The values in this table come from PET-MAD-S 1.6 calculations in UPET 0.3.1 and cover the distance to the site's neighbours and change in volume per atom of 7 point defects in crystals that contain palladium.

| crystal | crystal structure | defect | mean distance to neighbours (Å) | change in volume (%) |
|---|---|---|---|---|
| InPd5As | P4/mmm | Ga-doped, cell of 28 atoms | 2.5112 | −0.01 |
| Cu5Au2Pd | P4/mmm | 12.5% Hg | 2.6941 | 0.67 |
| Ti2Pd | I4/mmm | 11.1% Pt | 2.7253 | −0.05 |
| Pd | fcc | 3.7% Ag | 2.7766 | 0.62 |
| PdPtTeS | Pmm2 | 25% Bi | 2.8170 | 5.35 |
| CdPd5As | P4/mmm | 10% Zn | 2.8186 | −0.16 |
| BaZnPdSb2 | P4/nmm | Pb-doped, cell of 30 atoms | 2.8207 | 0.47 |

Of all entries, Pb-doped BaZnPdSb2 reaches the largest distance to the site's neighbours (2.8207 Å), while Ga-doped InPd5As shows the smallest (2.5112 Å). In this table, the change in volume per atom and the distance to the site's neighbours show no clear relation.